**Calculated minimum direct gap, mean nearest-neighbour distance and formation energy of crystals of space group Amm2**

This table gives 7 crystals of space group Amm2 and their minimum direct gap, mean nearest-neighbour distance and formation energy. All values come from r2SCAN calculations run in VASP 6.6.1.

```
crystal     minimum direct gap (eV)  mean nearest-neighbour distance (Å)  formation energy (eV/atom)
Al3GaSb4                       0.81                                 2.67                      -0.248
Y5GaN6                         1.06                                 2.21                      -1.579
Ca8Bi3SbO2                     1.51                                 2.71                      -1.770
Cs2PdBr3Cl                     1.71                                 2.74                      -1.534
Sr2TiPbO6                      2.21                                 2.08                      -2.643
Ba3SrTi2O8                     2.37                                 2.18                      -3.327
ZrHf3O8                        5.06                                 2.06                      -3.852
```

Most crystals with a larger mean nearest-neighbour distance also show a higher formation energy. The tendency does not hold for Ca8Bi3SbO2 and Al3GaSb4. The mean nearest-neighbour distance of Ca8Bi3SbO2 is larger: 2.71 Å against 2.67 Å. But its formation energy is lower: -1.770 eV/atom against -0.248 eV/atom. The smallest mean nearest-neighbour distance is found for ZrHf3O8, with 2.06 Å. The largest is found for Cs2PdBr3Cl, with 2.74 Å.